The net spin moment per atom, band gap and mean nearest-neighbour distance below are computed values. We got them with PBEsol in the unnamed code, for 6 films with (100) faces that contain oxygen.

| crystal | crystal structure | film | net moment per atom (μB) | band gap (eV) | mean nearest-neighbour distance (Å) |
|---|---|---|---|---|---|
| CaRuO3(100) | Pnma | 8.3 Å | 0.3 | 0.000 | 1.999 |
| Ti2Nb2SeO7(100) | – | 13 Å, Se at the surface | 0.0 | 0.000 | 1.993 |
| TiVO4(100) | P-42_1m | 6.8 Å | 0.2 | 0.000 | 1.819 |
| V2CuO6(100) | P-1 | 13.8 Å | 0.1 | 0.460 | 1.717 |
| VO2(100) | P4_2/mnm | 11.3 Å | 0.3 | 0.000 | 1.840 |
| Ca3V3Se2O7(100) | – | 8 Å, Se at the surface | 0.1 | 0.000 | 1.995 |

Which crystal has the largest mean nearest-neighbour distance? That's CaRuO3(100), at 1.999 Å. The smallest belongs to V2CuO6(100), at 1.717 Å. Now compare the mean nearest-neighbour distance with the band gap. A larger mean nearest-neighbour distance mostly comes with a smaller band gap.